I ran PET-OMAD-S calculations in UPET for 18 crystals that contain tungsten, and the table gives their density and volume per atom. Mean atomic masses are taken from the formulas and are not calculated results.

```
crystal            density (g/cm³)  volume per atom (Å³)  mean atomic mass (u)
W5MoN6 (P-6m2)              15.101                  10.1                    92
WMoO6 (Cmm2)                 5.585                  14.0                    47
WMoTeO9 (Amm2)               5.441                  14.0                    46
WS3 (ReO3 type)              4.654                  25.0                    70
WMoO6 (P2_1/m)               5.595                  13.9                    47
HfTa2W2C5 (C2/m)            14.783                  10.9                    97
TaW (P4/mmm)                18.225                  16.6                   182
AuW (CsCl type)             19.420                  16.3                   190
Ta3Cr3W2N4 (P4mm)           13.977                  11.1                    94
TaAl7CuW2 (Cm)               8.148                  14.8                    73
Sr2MgWSe6 (I4/m)             5.781                  24.6                    86
Li6WSiS8 (P-42m)             2.009                  26.4                    32
Sc3Ga3WO12 (R3)              5.837                  10.8                    38
NaW7 (P-4m2)                17.002                  16.0                   164
VW2Si3Ge3 (Cm)               9.573                  13.9                    80
MgW (Cmmm)                  10.400                  16.6                   104
MgW2O6 (P-31m)               8.060                  11.2                    54
TaW3Si7Ge (Cm)              10.037                  13.8                    83
```

The density and the mean atomic mass tend to move together in this set: crystals with a higher density usually have a higher mean atomic mass. Sc3Ga3WO12 does not follow this: its density is higher than that of WS3 (5.837 g/cm³ against 4.654 g/cm³), yet its mean atomic mass is lower (38 u against 70 u). More room per atom makes WS3 the less dense crystal. With 25.0 Å³ against 10.8 Å³ for Sc3Ga3WO12, the volume outweighs the heavier atoms of WS3.